## Crystals of space group P4/mmm: maximum zone-centre phonon frequency without LO shift, density, mean nearest-neighbour distance and formation energy

This table covers 14 crystals of space group P4/mmm. For each crystal it gives maximum zone-centre phonon frequency without LO shift, density, mean nearest-neighbour distance and formation energy. The values come from PET-OMat-S calculations run in UPET 0.3.1.

| crystal | max. phonon at Γ, no LO shift (cm⁻¹) | density (g/cm³) | mean nearest-neighbour distance (Å) | formation energy (eV/atom) |
|---|---|---|---|---|
| Li4BN2Cl | 1653.02 | 1.239 | 1.88 | −0.9277 |
| Na2IBr | 152.10 | 3.333 | 3.15 | −1.5135 |
| Al9CuAg2 | 309.45 | 4.437 | 2.81 | 0.0214 |
| Cs2ZnPbBr6 | 203.96 | 4.476 | 2.97 | −1.3650 |
| KLaTi2Se6 | 253.64 | 4.873 | 2.70 | −1.2137 |
| Cs2LuAuI6 | 135.90 | 4.955 | 3.15 | −1.2509 |
| TiNiSi2 | 391.74 | 5.270 | 2.60 | −0.5006 |
| Al4Ni3Ag | 351.75 | 6.200 | 2.53 | −0.5036 |
| Zn2Ge2Te3Se | 163.86 | 6.222 | 2.78 | −0.1595 |
| Li2TiAu | 442.99 | 6.732 | 2.68 | −0.0444 |
| La2ZnRh | 128.76 | 7.397 | 3.15 | −0.4808 |
| TaAl2Rh | 344.09 | 9.110 | 2.78 | −0.4651 |
| CuPbBi2 | 88.27 | 10.644 | 3.12 | 0.1832 |
| PtRhIr2 | 188.61 | 18.868 | 2.67 | 0.2401 |

The formation energy ranges from −1.5135 eV/atom for Na2IBr to 0.2401 eV/atom for PtRhIr2. The formation energy and the density mostly rise together. Where the formation energy is higher, the density is usually higher too. Compare Al9CuAg2 with Al4Ni3Ag. The formation energy is 0.0214 eV/atom for Al9CuAg2 and −0.5036 eV/atom for Al4Ni3Ag, so it is higher for Al9CuAg2. The density is 4.437 g/cm³ for Al9CuAg2 and 6.200 g/cm³ for Al4Ni3Ag, which is lower for Al9CuAg2.